We consider here 15 crystals that contain manganese, whose net spin moments per atom were computed with PBE in Quantum ESPRESSO and are listed in the table that follows. The mean atomic mass requires no calculation, being determined by the composition.

| crystal | structure | mean atomic mass (u) | net moment per atom (μB) |
|---|---|---|---|
| CaLi3MnN3 | R-3 | 20 | 0.000 |
| LiMnF3 | Pccn | 24 | 1.000 |
| Mg7Mn | Fm-3m | 28 | 0.460 |
| CaMnO2 | C2/m | 32 | 0.000 |
| MnFe3B4 | Pm | 33 | 0.702 |
| La2MnAlO6 | R-3 | 46 | 0.400 |
| VMnFe2Co2Si2 | P-4m2 | 49 | 0.745 |
| MnCdO2 | P4/mmm | 50 | 1.242 |
| Mn2HgO4 | Fddd | 53 | 0.000 |
| MnFeNi6 | P4/mmm | 58 | 1.268 |
| CaMn2As2 | P-3m1 | 60 | 0.000 |
| MnFe2Ni8Pt | P4mm | 69 | 1.199 |
| MnCdPb2O4 | P4/mmm | 81 | 0.000 |
| Mn2BiBr | P-6m2 | 100 | 0.000 |
| BaLaMn2Sb4 | I4mm | 109 | 0.000 |

Within this table, the mean atomic mass and the net spin moment per atom show no clear relation to one another. For the other crystals the mean net spin moment per atom is 0.282 μB, while for the 4 that contain iron it is 0.979 μB.